Defect formation energy, outward shift of the neighbours and maximum shift of a host atom of aluminium vacancies in crystals that contain phosphorus

For 13 aluminium vacancies in crystals that contain phosphorus, we calculated defect formation energy, outward shift of the neighbours and maximum shift of a host atom with PBEsol in VASP 6.6.1. The results are in the table.

```
crystal    crystal structure                                                               defect  defect formation energy (eV)  mean outward shift of neighbours (Å)  max. shift of a host atom (Å)
Al2AsPO8                 I-4                                         Al vacancy, cell of 23 atoms                         13.42                                -0.040                          0.834
AlGaPN                  Pmm2                                         Al vacancy, cell of 31 atoms                          3.63                                 0.324                          0.639
AlBP2                    R3m                                         Al vacancy, cell of 27 atoms                          2.19                                -0.322                          0.450
AlB2As2P                P3m1                           Al vacancy (site 2 of 2), cell of 47 atoms                         -0.59                                -0.347                          0.410
AlGa2Sb2P               P3m1                                         Al vacancy, cell of 23 atoms                          1.81                                -0.371                          0.377
Al2InAsP2               P3m1                  Al vacancy (next to 1 As and 3 P), cell of 23 atoms                          4.54                                -0.062                          0.306
Al3In2P5                Imm2                           Al vacancy (site 1 of 2), cell of 29 atoms                          5.02                                -0.187                          0.305
Al5As3P2                  Cm                           Al vacancy (site 2 of 5), cell of 29 atoms                          4.38                                -0.191                          0.291
Al2Ga3P5                 R3m                           Al vacancy (site 2 of 2), cell of 29 atoms                          4.80                                -0.203                          0.212
Al5GaP6                 P3m1                           Al vacancy (site 3 of 5), cell of 35 atoms                          5.07                                -0.169                          0.193
AlP                     Imm2  Al vacancy, −1% biaxial strain in the (110) plane, cell of 31 atoms                          5.12                                -0.141                          0.157
Al3GaP4                 Amm2                           Al vacancy (site 2 of 2), cell of 31 atoms                          5.02                                -0.118                          0.127
AlIn2SbP2              P-3m1                                         Al vacancy, cell of 23 atoms                          2.15                                 0.098                          0.098
```

The largest maximum shift of a host atom is found for the Al vacancy in Al2AsPO8 (0.834 Å), the smallest maximum shift of a host atom for the Al vacancy in AlIn2SbP2 (0.098 Å). In this set, the maximum shift of a host atom does not follow the defect formation energy in any clear way. The energies refer to neutral defects. Atoms added or removed come from or go to the pure elements.